### Computed density of states near the Fermi level and work function of selected films that contain tantalum

The density of states near the Fermi level and work function of 9 films that contain tantalum were computed with Quantum ESPRESSO, using PBE, and are shown in the following table.

```
crystal             crystal structure                     film  DOS within 0.2 eV of the Fermi level (states/eV per atom)  work function (eV)
Ta3Mo3As2N4(10-10)                  –   8 Å, As at the surface                                                      0.582               4.787
TiTaW2(010)                      Cmm2                    4.6 Å                                                      1.337               4.603
ScTaGe4(110)                     F222                    6.7 Å                                                      0.467               4.407
TaVN2(11-20)                    P-6m2                    8.6 Å                                                      0.655               4.257
TaNbC2(11-20)                    R-3m                    6.3 Å                                                      0.434               4.108
Ti2Ta(11-20)                        –   9 Å, Ta at the surface                                                      1.570               3.795
Sc2Hf3Ta3(0001)                     –  10 Å, Ta at the surface                                                      1.201               3.782
Ta2NbV2C5(010)                   Immm                    6.6 Å                                                      0.470               3.705
HfTaSi(110)                      Fmmm                    6.7 Å                                                      0.996               3.665
```

The highest density of states near the Fermi level in the table belongs to Ti2Ta(11-20), at 1.570 states/eV per atom. The lowest belongs to TaNbC2(11-20), at 0.434 states/eV per atom. For this set of crystals, the work function and the density of states near the Fermi level appear to vary independently of each other.